For 11 crystals that contain tellurium, I ran rev-vdW-DF2 calculations in VASP 6.6.1 and collected the maximum atomic spin moment and degree of spin polarisation near the Fermi level in the table below.

| crystal | structure | max. spin moment of an atom (μB) | degree of spin polarisation (%) |
|---|---|---|---|
| Mn2TeSe | P4mm | 1.574 | 44.29 |
| Mn2Ge2TeSe3 | Pm | 4.262 | 15.89 |
| Cr2TeBr2O | Pmm2 | 3.523 | 89.47 |
| TiMoTe2S2 | P-6m2 | 0.172 | 24.76 |
| Mg2Mn2Te2SeS | P4mm | 4.282 | 24.88 |
| MnTe2 | P6_3mc | 2.906 | 19.88 |
| CoSb2Te4 | R-3m | 0.566 | 14.76 |
| TiCrTe4 | C2/m | 2.660 | 34.44 |
| TaCrTe4 | P-6m2 | 2.351 | 34.19 |
| V2SbTe2 | P6_3/mmc | 1.417 | 52.13 |
| VPtTe4 | P2/m | 1.578 | 48.38 |

- The maximum atomic spin moment does not follow the degree of spin polarisation near the Fermi level in any clear way across these crystals.
- The degree of spin polarisation near the Fermi level ranges from 14.76 % for CoSb2Te4 up to 89.47 % for Cr2TeBr2O.
- Compare TiMoTe2S2 and Mg2Mn2Te2SeS: almost equal in degree of spin polarisation near the Fermi level (24.76 % vs. 24.88 %), yet the maximum atomic spin moment differs clearly (0.172 μB vs. 4.282 μB).
- The mean degree of spin polarisation near the Fermi level is 52.70 % among the 3 crystals that contain chromium and 30.62 % among the others.